**Table of effective electron masses for crystals of three elements**

This table lists the effective electron masses of 13 crystals of three elements, which I calculated with LDA in GPAW. The geometries were relaxed with r2SCAN+rVV10 in a separate step before I ran these calculations. Unlike the other columns, the mean atomic mass needs no calculation beyond the formula.

\begin{tabular}{lrrr}
\hline
crystal & structure & mean atomic mass (u) & electron mass (mₑ) \\
\hline
SnICl & Pnma & 93.7 & 0.430 \\
SrSnBr4 & P4/nmm & 87.7 & 0.519 \\
SnPBr & P3m1 & 76.5 & 0.387 \\
Si3SnO6 & R3 & 29.9 & 1.277 \\
W2Te3S & Cm & 130.4 & 0.625 \\
W4Te7Se & Pm & 142.3 & 0.589 \\
CdGeO2 & P4mm & 54.3 & 0.432 \\
MoTeSe & P6\_3mc & 100.8 & 0.554 \\
SiHCl2 & P2\_1/c & 25.0 & 1.412 \\
GeICl & Pnma & 78.3 & 0.401 \\
CdH2O2 & P-3m1 & 29.3 & 0.309 \\
Ge2TeSe & P2\_1/m & 88.0 & 0.208 \\
Ge2TeSe & Pmn2\_1 & 88.0 & 0.327 \\
\hline
\end{tabular}

The effective electron mass and the mean atomic mass do not follow each other in any clear way here.